For 10 crystals that contain rhodium, the formation energy and density were calculated with r2SCAN using GPAW 26.7.0. The results are collected in the following table. Unlike the other columns, the mean atomic mass is derived from the formula alone and not from the calculations.

```
crystal            formation energy (eV/atom)  density (g/cm³)  mean atomic mass (u)
RhIr (Pmm2)                             −0.01           17.412                   148
Pd3Rh5Mo (Imm2)                         −0.07           11.934                   103
CuRh2Sn (Heusler)                       −0.37           10.933                    97
TaCu5RhMo (Amm2)                         0.14           10.878                    87
Cu2Rh (P-3m1)                            0.03           10.123                    77
TiZnRh2 (Heusler)                       −0.85            9.492                    80
ScRh3B (Pm-3m)                          −0.80            8.770                    73
Al2RhRu (Pm)                            −0.98            8.050                    64
Al2RhRu (P2/m)                          −0.98            8.042                    64
Al4NiRhRu2 (Pmm2)                       −0.86            7.534                    59
```

Among the entries, RhIr has the highest density, at 17.412 g/cm³, and Al4NiRhRu2 has the lowest density, at 7.534 g/cm³. The data suggest that mean atomic mass and density are linked, in the sense that a higher density is mostly found together with a higher mean atomic mass. The trend does not hold for all pairs. The mean atomic mass of TiZnRh2 is higher than that of Cu2Rh (80 u against 77 u), but its density is lower (9.492 g/cm³ against 10.123 g/cm³). Since density is mean atomic mass over volume per atom, heavier atoms can be outweighed by a larger volume per atom. This is the case for TiZnRh2, whose volume per atom of 13.95 Å³ exceeds the 12.58 Å³ of Cu2Rh, making TiZnRh2 the less dense of the two. A comparison of group means shows that the 3 crystals that contain ruthenium average 7.875 g/cm³ in density, and the others 11.363 g/cm³.